Films with (11-20) faces that contain tin: ionisation energy, minimum direct gap and electron affinity

In this exercise we work with 10 films with (11-20) faces that contain tin, whose ionisation energy, minimum direct gap and electron affinity were computed at the PBE level in VASP. All geometries come from an earlier relaxation with PBEsol.

| crystal | crystal structure | film | ionisation energy (eV) | minimum direct gap (eV) | electron affinity (eV) |
|---|---|---|---|---|---|
| GeSnTeS(11-20) | R3m | 6.2 Å | 4.45 | 0.5 | 4.073 |
| SnPbTeS(11-20) | R3m | 8.6 Å | 4.47 | 1.0 | 3.611 |
| SnPbSeS(11-20) | R3m | 8.4 Å | 4.43 | 1.1 | 3.489 |
| Si2GeSn(11-20) | R3m | 8.1 Å, H-capped | 4.57 | 1.1 | 3.470 |
| Si3Sn(11-20) | R3m | 8.1 Å, H-capped | 4.67 | 1.2 | 3.505 |
| Ge2Sn(11-20) | P3m1 | 6.3 Å, H-capped | 4.59 | 1.3 | 3.594 |
| SnPb4TeSe4(11-20) | R3m | 4.3 Å | 4.59 | 1.3 | 3.304 |
| SnC(11-20) | wurtzite | 10.7 Å, H-capped | 4.56 | 2.0 | 2.608 |
| SiGeSn2(11-20) | R3m | 4.3 Å, H-capped | 4.91 | 2.0 | 3.176 |
| Ge3Sn(11-20) | P3m1 | 4.2 Å, H-capped | 5.33 | 2.8 | 2.804 |

Next, set minimum direct gap against electron affinity. On the whole, the crystals with a larger minimum direct gap are those with a smaller electron affinity. Compare Ge2Sn(11-20) with Si2GeSn(11-20). With 1.3 eV against 1.1 eV, Ge2Sn(11-20) has the larger minimum direct gap, and still its electron affinity is larger: 3.594 eV against 3.470 eV. The electron affinity ranges from 2.608 eV for SnC(11-20) up to 4.073 eV for GeSnTeS(11-20). Splitting the table helps. For the 3 crystals that contain sulfur, the mean electron affinity is 3.724 eV, and for the remaining ones it is 3.209 eV.